The table below gives calculated values of the outward shift of the neighbours and defect formation energy for 15 point defects in crystals that contain tungsten. All calculations used rev-vdW-DF2 as implemented in VASP.

\begin{tabular}{lrrrr}
\hline
crystal & crystal structure & defect & mean outward shift of neighbours (Å) & defect formation energy (eV) \\
\hline
W2Se3S & P3m1 & S-on-W antisite (next to 3 S and 3 Se), cell of 24 atoms & 0.089 & 5.48 \\
NbW3SeS7 & P3m1 & S-on-W antisite (site 3 of 3), cell of 36 atoms & 0.071 & 5.27 \\
WMo3Se8 & Pmm2 & Mo-on-Se antisite (site 1 of 4), cell of 24 atoms & -0.064 & 4.94 \\
WMo3Te5Se3 & P3m1 & Mo-on-Se antisite (site 2 of 3), cell of 36 atoms & -0.085 & 4.84 \\
WMoSe3S & P3m1 & Mo-on-Se antisite (site 3 of 6), cell of 36 atoms & -0.145 & 4.68 \\
WMoTe3Se & P3m1 & W-on-Te antisite (site 1 of 3), cell of 24 atoms & -0.237 & 4.60 \\
WSeS & Pm & S vacancy (site 1 of 4), cell of 23 atoms & -0.046 & 3.68 \\
WMoTe2S2 & P-6m2 & S vacancy, cell of 23 atoms & 0.029 & 3.58 \\
TaWSe4 & P-6m2 & Se vacancy (next to 3 W), cell of 23 atoms & -0.067 & 3.45 \\
WMoTe2SeS & P3m1 & S vacancy (next to 3 Mo), cell of 35 atoms & 0.235 & 3.42 \\
TiWTe2Se2 & P3m1 & Ti vacancy, cell of 23 atoms & 0.049 & 3.16 \\
W2Mo2Se7S & Pm & Se vacancy (site 4 of 7), cell of 23 atoms & -0.069 & 3.02 \\
WMo3Se4S4 & Pm & Se vacancy (site 4 of 4), cell of 23 atoms & -0.061 & 2.73 \\
WMo3Te3Se5 & P3m1 & Se-on-Te antisite (site 1 of 3), cell of 36 atoms & -0.050 & -0.84 \\
W2TeSe3 & P3m1 & Se-on-Te antisite, cell of 24 atoms & -0.033 & -0.91 \\
\hline
\end{tabular}

The outward shift of the neighbours ranges from -0.237 Å for the W-on-Te antisite in WMoTe3Se to 0.235 Å for the S vacancy in WMoTe2SeS. Within this set, the defect formation energy shows no evident dependence on the outward shift of the neighbours. Here, the defects carry no charge, and the energies refer to exchange of atoms with the pure elements.